# Volume per atom, maximum atomic spin moment and formation energy in a set of crystals of space group Cmcm

For 8 crystals of space group Cmcm the calculated volume per atom, maximum atomic spin moment and formation energy are given below. The calculations used PBE+U and were run in VASP. The mean atomic mass column comes from the formulas, not from the calculations.

```
crystal     volume per atom (Å³)  max. spin moment of an atom (μB)  mean atomic mass (u)  formation energy (eV/atom)
SrCa2V2O7                   12.3                              0.97                  31.8                      -3.004
Ba4VAuO6                    19.7                              1.74                  74.4                      -2.482
LiVSiO4                     10.1                              1.90                  21.4                      -2.848
VCuGeO4                     11.3                              1.94                  35.9                      -1.870
CsKMnF6                     17.8                              2.97                  37.9                      -2.904
CsKCoF5                     19.9                              3.20                  40.7                      -2.633
EuBiClO2                    20.7                              6.73                  85.7                      -2.407
GdZn2Al2Ni                  17.2                              6.92                  66.8                      -0.362
```

The largest volume per atom in the table belongs to EuBiClO2 (20.7 Å³), the smallest to LiVSiO4 (10.1 Å³). Crystals with a higher mean atomic mass tend to have a larger volume per atom as well, though not in every case. Ba4VAuO6 and CsKCoF5 go against this tendency. Ba4VAuO6 has the higher mean atomic mass (74.4 u against 40.7 u), yet its volume per atom is smaller (19.7 Å³ against 19.9 Å³).